Below are 19 crystals of space group Cm. Their formation energy, mean nearest-neighbour distance and effective electron mass come from PBE calculations carried out in VASP. The mean atomic mass needs no calculation beyond the formula itself.

```
crystal        formation energy (eV/atom)  mean nearest-neighbour distance (Å)  electron mass (mₑ)  mean atomic mass (u)
MgGe2PbN4                           -0.01                                1.944                0.58                  54.1
HfSi4C5                             -0.15                                1.917                0.59                  35.1
BiSbTe2Se                           -0.22                                2.983                0.11                 133.0
ScAlGa6In4N12                       -0.37                                1.996                0.11                  46.6
AlGa2InP4                           -0.41                                2.399                0.22                  50.6
Zn3Cd5Te8                           -0.45                                2.749                0.06                 111.2
Zn2Cd2HgS5                          -0.58                                2.444                0.11                  71.6
Zn3HgS4                             -0.61                                2.386                0.13                  65.6
Al2GaInSe6                          -0.63                                2.467                0.17                  71.2
ScGaInN3                            -0.65                                2.032                0.20                  45.3
Sc2AlGa3N6                          -0.77                                2.008                0.22                  34.2
Al3Ga5N8                            -0.82                                1.921                0.22                  33.9
Mg3HgSe2S2                          -1.04                                2.531                0.16                  61.9
Y4ScInN6                            -1.39                                2.358                0.30                  50.0
Rb6AlTlO6                           -1.49                                2.309                0.50                  60.0
Na4SiGeO6                           -2.08                                1.896                0.46                  24.1
Mg3In2SiO8                          -2.28                                1.923                0.30                  32.8
Zn2Al3GaO8                          -2.30                                1.923                0.30                  29.2
Y2GeSnO7                            -2.54                                1.924                0.46                  43.7
```

Crystals with a larger effective electron mass mostly have a smaller mean nearest-neighbour distance. The tendency does not hold for Rb6AlTlO6 and Al3Ga5N8. Although Rb6AlTlO6 has the larger effective electron mass, 0.50 mₑ compared with 0.22 mₑ, its mean nearest-neighbour distance of 2.309 Å is larger than the 1.921 Å of Al3Ga5N8. A mean effective electron mass of 0.50 mₑ holds for the 3 crystals that contain germanium, against 0.23 mₑ for the rest.